For 16 point defects in crystals that contain tantalum, density of states near the Fermi level, distance to the site's neighbours and change in volume per atom were calculated with rVV10 using the unnamed plane-wave code. The results are listed below.

| crystal | crystal structure | defect | DOS within 0.4 eV of the Fermi level (states/eV per atom) | mean distance to neighbours (Å) | change in volume (%) |
|---|---|---|---|---|---|
| TaWMoS6 | P3m1 | N-doped, cell of 36 atoms | 0.28 | 2.04 | −0.8 |
| TaSn2Se4S2 | P3m1 | N-doped, cell of 36 atoms | 0.31 | 2.06 | −0.5 |
| TaWSe3S | P3m1 | Fe-doped, cell of 24 atoms | 0.51 | 2.47 | −0.6 |
| TaSe2 | R3m | 25% P | 0.44 | 2.48 | −3.2 |
| Hf2TiTaSe8 | C2/m | P-doped, cell of 36 atoms | 0.37 | 2.51 | −0.2 |
| TaS2 | R-3m | Nb-doped, cell of 24 atoms | 0.49 | 2.51 | 0.0 |
| TaWMo2S8 | Pmm2 | Cl-doped, cell of 24 atoms | 0.35 | 2.53 | −1.0 |
| TaMo4Se10 | P1 | W-doped, cell of 30 atoms | 0.37 | 2.57 | 0.0 |
| Hf4TaTe4S6 | P-3m1 | Cl-doped, cell of 60 atoms | 0.39 | 2.68 | −0.7 |
| TaW3Te4Se4 | P3m1 | Br-doped, cell of 36 atoms | 0.41 | 2.68 | −0.9 |
| Hf2TaSnS8 | P3m1 | La-doped, cell of 48 atoms | 0.30 | 2.78 | 1.7 |
| Hf3TaTeSe7 | P3m1 | Sb-doped, cell of 48 atoms | 0.21 | 2.81 | 2.1 |
| Ta2Sn3Se10 | C2/m | Bi-doped, cell of 30 atoms | 0.34 | 2.92 | 1.5 |
| TaNbPdSe6 | Cm | Sb-doped, cell of 45 atoms | 0.28 | 2.95 | 0.4 |
| TaPt3Se4S4 | P3m1 | I-doped, cell of 36 atoms | 0.26 | 3.05 | 2.2 |
| Ta2W2Te3Se2S3 | P3m1 | 25% Bi | 0.48 | 3.14 | 2.9 |

In most pairs of crystals, the one with the larger distance to the site's neighbours also has the larger change in volume per atom. Compare Cl-doped TaWMo2S8 and N-doped TaSn2Se4S2: Cl-doped TaWMo2S8 has the larger distance to the site's neighbours (2.53 Å, 2.06 Å), yet its change in volume per atom of −1.0 % is smaller than that of N-doped TaSn2Se4S2, −0.5 %.

For Fe-doped TaWSe3S and TaSe2 with 25% P, distance to the site's neighbours is nearly equal at 2.47 Å and 2.48 Å, while change in volume per atom differs clearly, −0.6 % against −3.2 %. Change in volume per atom is largest for Ta2W2Te3Se2S3 with 25% Bi (2.9 %) and smallest for TaSe2 with 25% P (−3.2 %).